## A table of crystals of space group P2_1 that contain oxygen with their band gap and formation energy

The values in the table were not taken from experiment but calculated with PBEsol in Quantum ESPRESSO 7.5: they gave the band gap and formation energy of 11 crystals of space group P2_1 that contain oxygen. The mean atomic mass needed no calculation of the kind described above, since it followed from the formula alone.

```
crystal	band gap (eV)	mean atomic mass (u)	formation energy (eV/atom)
SiGeAs2O	0.630	53.3	-0.54
SiGeN2O	3.806	28.9	-1.21
SnO2	2.090	50.2	-1.31
LiAgCO3	1.837	29.1	-1.34
CaLiSnHO4	2.653	28.8	-1.99
CaLiGeHO4	3.926	23.1	-2.14
NaCaSiHO4	4.587	19.5	-2.52
ZrMoO4	0.000	41.9	-2.59
HfWO4	0.000	71.1	-2.62
HfVO4	0.000	48.9	-2.92
ZrSiO4	2.390	30.6	-2.99
```

Crystals with a higher mean atomic mass mostly had a smaller band gap, though the tendency was not strict. Comparing SiGeAs2O with ZrMoO4 gave a counterexample. The mean atomic mass of SiGeAs2O, 53.3 u, was higher than that of ZrMoO4, 41.9 u, whereas its band gap, 0.630 eV, was larger than the 0.000 eV found for ZrMoO4. We split the table into the 3 crystals that contain calcium and the others. The mean band gap was 3.722 eV for the first group and 1.344 eV for the second. The crystals SiGeN2O and LiAgCO3 had nearly the same mean atomic mass, 28.9 u and 29.1 u, but clearly different band gaps, 3.806 eV and 1.837 eV.